## Elemental crystals: density of states near the Fermi level, maximum atomic spin moment and degree of spin polarisation near the Fermi level

What follows is a table of 6 elemental crystals. For each, the density of states near the Fermi level, maximum atomic spin moment and degree of spin polarisation near the Fermi level come from calculations with WC, carried out in FLEUR. The atomic positions and cell shapes come from an earlier relaxation with PBE, a different method from the one used for the values themselves.

<table>
<tr><th>crystal</th><th>DOS within 0.2 eV of the Fermi level (states/eV per atom)</th><th>max. spin moment of an atom (μB)</th><th>degree of spin polarisation (%)</th></tr>
<tr><td>Sm (R-3m)</td><td>7.7</td><td>5.90</td><td>84.9</td></tr>
<tr><td>Fe (bcc)</td><td>1.0</td><td>2.19</td><td>46.5</td></tr>
<tr><td>Ni (bcc)</td><td>1.7</td><td>0.59</td><td>67.5</td></tr>
<tr><td>Co (Fd-3m)</td><td>1.2</td><td>1.85</td><td>73.0</td></tr>
<tr><td>Tm (hcp)</td><td>11.7</td><td>1.17</td><td>90.4</td></tr>
<tr><td>Co (hcp)</td><td>0.9</td><td>1.68</td><td>63.7</td></tr>
</table>

Among these crystals, no consistent link between the maximum atomic spin moment and the density of states near the Fermi level stands out. The maximum atomic spin moment ranges from 0.59 μB for Ni up to 5.90 μB for Sm.